Calculated mean nearest-neighbour distance and surface energy of films that contain cadmium

For 8 films that contain cadmium, the mean nearest-neighbour distance and surface energy were calculated with MACE-MPA-0 using MACE, and the results are collected in the table below.

| crystal | crystal structure | film | mean nearest-neighbour distance (Å) | surface energy (J/m²) |
|---|---|---|---|---|
| Hf2Cd(001) | I4/mmm | 6.9 Å | 3.03 | 2.446 |
| AlInCdO4(11-20) | R3m | 6.7 Å | 1.98 | 0.780 |
| CdPtPb(110) | half-Heusler | 6.9 Å | 2.82 | 0.530 |
| Ga4CdAs4Se(11-20) | R3m | 6.2 Å | 2.47 | 0.491 |
| MgCdSe2(11-20) | R-3m | 3.9 Å | 2.58 | 0.318 |
| Mg3Zn2CdTe6(10-10) | P31m | 6.7 Å | 2.69 | 0.226 |
| Cd3TeSeS(100) | Imm2 | 8.9 Å | 2.62 | 0.219 |
| CdSnTe2(11-20) | R-3m | 8.9 Å | 2.90 | 0.135 |

There is no obvious connection between the mean nearest-neighbour distance and the surface energy of these crystals. In terms of mean nearest-neighbour distance, the extremes are Hf2Cd(001) (3.03 Å) and AlInCdO4(11-20) (1.98 Å).